## A table of formation energy, lattice parameter a and density for crystals with the zinc-blende structure

This table gives calculated formation energy, lattice parameter a and density for 8 crystals with the zinc-blende structure. The calculations used PET-MAD-S 1.6 and were run in UPET. The mean atomic mass is set by the formula alone, not by the calculations.

| crystal | formation energy (eV/atom) | mean atomic mass (u) | a (Å) | density (g/cm³) |
|---|---|---|---|---|
| InAs | -0.3783 | 94.87 | 6.103 | 5.54 |
| NbP | -0.1817 | 61.94 | 5.576 | 4.75 |
| NbN | -0.8875 | 53.46 | 4.754 | 6.61 |
| NbC | -0.1362 | 52.46 | 4.834 | 6.17 |
| BAs | -0.0984 | 42.87 | 4.785 | 5.20 |
| BP | -0.4987 | 20.89 | 4.541 | 2.97 |
| AlN | -1.6350 | 20.49 | 4.370 | 3.26 |
| BN | -1.3627 | 12.41 | 3.605 | 3.52 |

- The mean atomic mass mostly goes up with the lattice parameter a.
- The tendency does not hold for NbC and NbN. With 4.834 Å, NbC has a larger lattice parameter a than NbN (4.754 Å), while its mean atomic mass, 52.46 u, is lower than that of NbN (53.46 u).
- Here is a series in which a single element moves down its group: BN 3.605 Å, BP 4.541 Å, BAs 4.785 Å. The lattice parameter a goes up at every step.
- The 3 crystals that contain nitrogen have a mean lattice parameter a of 4.243 Å, the rest one of 5.168 Å.
- Of all entries, InAs has the largest lattice parameter a (6.103 Å) and BN the smallest lattice parameter a (3.605 Å).